### Calculated gap between filled and empty levels and maximum atomic spin moment for point defects in crystals that contain nitrogen

This entry collects gap between filled and empty levels and maximum atomic spin moment of 9 point defects in crystals that contain nitrogen, each obtained with mBJ in VASP. Structures used here come from an earlier relaxation with PBE.

\begin{tabular}{lrrrr}
\hline
crystal & crystal structure & defect & gap between filled and empty levels (eV) & max. spin moment of an atom (μB) \\
\hline
ScAl5N6 & R32 & 8.33\% C & 0.28 & 0.350 \\
BN & zinc blende & 12.5\% Zn & 0.00 & 0.196 \\
Si3N4 & P6\_3/m & C-doped, cell of 28 atoms & 2.55 & 0.410 \\
Si3Ge3N8 & Pm & Si vacancy (site 1 of 3), cell of 27 atoms & 1.88 & 0.619 \\
Y2ScInN4 & Pmmm & Si-doped, cell of 32 atoms & 0.69 & 0.264 \\
AlN & wurtzite & H interstitial, cell of 37 atoms & 2.73 & 0.376 \\
ScAlN2 & R-3m & Sc vacancy, cell of 27 atoms & 0.00 & 0.341 \\
YAl2N3 & P-3m1 & Y vacancy, cell of 23 atoms & 0.00 & 0.338 \\
NaNO3 & R-3c & Hg-doped, cell of 40 atoms & 2.11 & 0.585 \\
\hline
\end{tabular}

Where the maximum atomic spin moment is larger, the gap between filled and empty levels is mostly larger too. The tendency does not hold for the Si vacancy in Si3Ge3N8 and the H interstitial in AlN. With a larger maximum atomic spin moment (0.619 μB against 0.376 μB), the Si vacancy in Si3Ge3N8 still has a smaller gap between filled and empty levels (1.88 eV against 2.73 eV). The same deviation occurs for the Sc vacancy in ScAlN2 and Si-doped Y2ScInN4. With a maximum atomic spin moment of 0.341 μB against 0.264 μB, the Sc vacancy in ScAlN2 has the larger maximum atomic spin moment, while its gap between filled and empty levels (0.00 eV) is smaller than that of Si-doped Y2ScInN4 (0.69 eV). The mean gap between filled and empty levels is 0.32 eV for the 3 crystals that contain scandium and 1.54 eV for all others.